In the following table I have gathered the density of states near the Fermi level, maximum shift of a host atom and outward shift of the neighbours of 10 tantalum vacancies, which were obtained from PBE calculations carried out in VASP 6.6.1.

| crystal | crystal structure | defect | DOS within 0.4 eV of the Fermi level (states/eV per atom) | max. shift of a host atom (Å) | mean outward shift of neighbours (Å) |
|---|---|---|---|---|---|
| TaNbC2 | P-6m2 | Ta vacancy, cell of 35 atoms | 0.599 | 0.209 | 0.19 |
| TiTaRu2 | P4/mmm | Ta vacancy, cell of 31 atoms | 0.485 | 0.104 | −0.01 |
| TaWC | P3m1 | Ta vacancy, cell of 26 atoms | 0.443 | 0.069 | 0.01 |
| TaNbN | P31m | Ta vacancy, cell of 26 atoms | 0.403 | 0.145 | 0.04 |
| Ta6CN2 | P-31m | Ta vacancy, cell of 26 atoms | 0.375 | 0.148 | −0.01 |
| Ta2N | P-31m | Ta vacancy, cell of 26 atoms | 0.360 | 0.149 | 0.04 |
| TaNb3C4 | Pm-3m | Ta vacancy, cell of 31 atoms | 0.338 | 0.068 | 0.03 |
| TaSi2 | P6_222 | Ta vacancy, cell of 26 atoms | 0.298 | 0.171 | −0.08 |
| Hf2Ta3C5 | C2/m | Ta vacancy (site 2 of 2), cell of 29 atoms | 0.234 | 0.117 | 0.09 |
| TiTaSiC3 | Imm2 | Ta vacancy, cell of 29 atoms | 0.159 | 0.175 | 0.15 |

The density of states near the Fermi level ranges from 0.159 states/eV per atom for the Ta vacancy in TiTaSiC3, which has the lowest density of states near the Fermi level, up to 0.599 states/eV per atom for the Ta vacancy in TaNbC2, which has the highest density of states near the Fermi level. The maximum shift of a host atom does not follow the density of states near the Fermi level in any obvious pattern across this set of crystals. Taking only the 3 crystals that contain niobium, the mean density of states near the Fermi level is 0.447 states/eV per atom, while for the remaining crystals it is 0.336 states/eV per atom.